Below are the mean nearest-neighbour distance and band gap of 8 crystals of space group C2, obtained from PBE calculations in GPAW.

```
crystal        mean nearest-neighbour distance (Å)  band gap (eV)
ZrSiO4                                        1.72          4.851
SiGe2PbO8                                     1.75          1.709
Cu3Au7                                        2.73          0.000
ZnAl2P2I2                                     2.44          1.100
Zr2GeO6                                       1.85          4.457
ZrTiGe4O12                                    1.79          3.266
RbTlBi2O4                                     2.28          2.104
ZnCu4HgSi2Se8                                 2.40          0.256
```

ZrSiO4 has the largest band gap in the table, at 4.851 eV, and Cu3Au7 the smallest, at 0.000 eV. The mean nearest-neighbour distance broadly decreases as the band gap increases across the table. Zr2GeO6 is an exception: its band gap is larger than that of SiGe2PbO8 (4.457 eV against 1.709 eV), yet its mean nearest-neighbour distance is larger (1.85 Å against 1.75 Å). Crystals that contain zirconium, 3 in number, average 4.191 eV in band gap, while the remainder average 1.034 eV.